Below are 7 crystals that contain chlorine. Their mean nearest-neighbour distance, refractive index, maximum zone-centre phonon frequency without LO shift and band gap come from calculations with PBEsol in VASP.

```
crystal,mean nearest-neighbour distance (Å),long-wavelength refractive index,"max. phonon at Γ, no LO shift (cm⁻¹)",band gap (eV)
LiCl (wurtzite),2.35,1.6,369.74,5.8
NaLiCl2 (P4/mmm),2.69,1.7,243.91,5.5
Cs2NaLaCl6 (Fm-3m),2.95,1.7,277.89,5.0
LaClO (P4/nmm),2.61,2.1,461.01,4.0
Tl2AgBiCl6 (Fm-3m),2.83,2.3,293.74,1.5
Sr2PCl (R-3m),3.02,2.4,243.28,1.3
AgCl (CsCl type),2.88,2.5,76.54,0.4
```

The largest band gap belongs to LiCl, with 5.8 eV. The smallest band gap belongs to AgCl, with 0.4 eV. There is a trend in the table. Crystals with a larger band gap tend to have a lower refractive index. Measured band gaps are usually larger than those calculated with PBEsol.